## Data on films with (001) faces that contain oxygen: surface energy and mean nearest-neighbour distance

Each of the 9 films with (001) faces that contain oxygen below appears with its surface energy and mean nearest-neighbour distance, computed with MACE-MPA-0 in MACE 0.3.16.

| crystal | crystal structure | film | surface energy (J/m²) | mean nearest-neighbour distance (Å) |
|---|---|---|---|---|
| Ba2HfO4(001) | I4/mmm | 20.0 Å | 0.520 | 2.28 |
| CuWO4(001) | P2/c | 10.0 Å | 0.587 | 1.87 |
| Ca2CuO3(001) | Immm | 12.0 Å | 0.726 | 2.08 |
| LiInO2(001) | I4_1/amd | 9.5 Å | 0.765 | 2.19 |
| ZnSiO3(001) | C2/m | 5.5 Å | 0.776 | 1.78 |
| ZrSiO4(001) | I4_1/a | 5.3 Å | 0.816 | 1.75 |
| NbNO(001) | P2_1/c | 10.3 Å | 1.147 | 1.97 |
| AlInO3(001) | C2/m | 17.6 Å | 1.384 | 1.85 |
| SiO2(001) | C2/c | 10.3 Å | 1.946 | 1.59 |

There is a tendency for the mean nearest-neighbour distance to be smaller where the surface energy is higher. Compared with CuWO4(001), LiInO2(001) has the higher surface energy (0.765 J/m² against 0.587 J/m²), but its mean nearest-neighbour distance, 2.19 Å, is larger than the 1.87 Å of CuWO4(001). At 1.946 J/m², the surface energy of SiO2(001) is the highest in the table, while Ba2HfO4(001) has the lowest, 0.520 J/m².